## Minimum direct gap, formation energy and Poisson's ratio of crystals of space group I-4m2

The entries in the table are the minimum direct gap, formation energy and Poisson's ratio of 15 crystals of space group I-4m2, computed with r2SCAN in VASP.

<table>
<tr><th>crystal</th><th>minimum direct gap (eV)</th><th>formation energy (eV/atom)</th><th>Poisson's ratio</th></tr>
<tr><td>Hf2SiGeO8</td><td>5.618</td><td>-3.198</td><td>0.302</td></tr>
<tr><td>Ti2SiGeO8</td><td>3.119</td><td>-2.765</td><td>0.327</td></tr>
<tr><td>ScAl2N3</td><td>2.888</td><td>-1.645</td><td>0.319</td></tr>
<tr><td>Sc2AgAsSe2</td><td>1.862</td><td>-1.131</td><td>0.426</td></tr>
<tr><td>Mg3Hg2S5</td><td>1.371</td><td>-1.064</td><td>0.362</td></tr>
<tr><td>Cd3Se2S</td><td>1.146</td><td>-0.762</td><td>0.369</td></tr>
<tr><td>Al2CuPSe2</td><td>1.349</td><td>-0.748</td><td>0.299</td></tr>
<tr><td>Mg3Hg2Te5</td><td>1.041</td><td>-0.704</td><td>0.340</td></tr>
<tr><td>Al2AgAsSe2</td><td>1.413</td><td>-0.680</td><td>0.336</td></tr>
<tr><td>AlIn4P5</td><td>1.453</td><td>-0.433</td><td>0.279</td></tr>
<tr><td>AlIn4As5</td><td>0.481</td><td>-0.429</td><td>0.280</td></tr>
<tr><td>Ga2InAs3</td><td>0.467</td><td>-0.415</td><td>0.261</td></tr>
<tr><td>Al2BAsP2</td><td>1.131</td><td>-0.351</td><td>0.246</td></tr>
<tr><td>Ga2BAsP2</td><td>0.731</td><td>-0.244</td><td>0.225</td></tr>
<tr><td>In2BAsP2</td><td>0.240</td><td>-0.011</td><td>0.293</td></tr>
</table>

The highest Poisson's ratio in the table belongs to Sc2AgAsSe2 (0.426), the lowest to Ga2BAsP2 (0.225). If the crystals are compared in pairs, the one with the higher Poisson's ratio mostly has the lower formation energy.

Cd3Se2S and Hf2SiGeO8 show that the rule can fail. The Poisson's ratio is higher for Cd3Se2S (0.369) than for Hf2SiGeO8 (0.302), whereas the formation energy is higher for Cd3Se2S (-0.762 eV/atom) than for Hf2SiGeO8 (-3.198 eV/atom). Hf2SiGeO8 and Al2CuPSe2 have nearly the same Poisson's ratio (0.302 and 0.299), but clearly different values of formation energy, -3.198 eV/atom and -0.748 eV/atom. Only one element differs between the members of the series Al2BAsP2 0.246, Ga2BAsP2 0.225, In2BAsP2 0.293, moving down a group, and the Poisson's ratio goes up at some steps and down at others. Averaged over the 3 crystals that contain boron, the Poisson's ratio is 0.255. For the remaining crystals the mean is 0.325.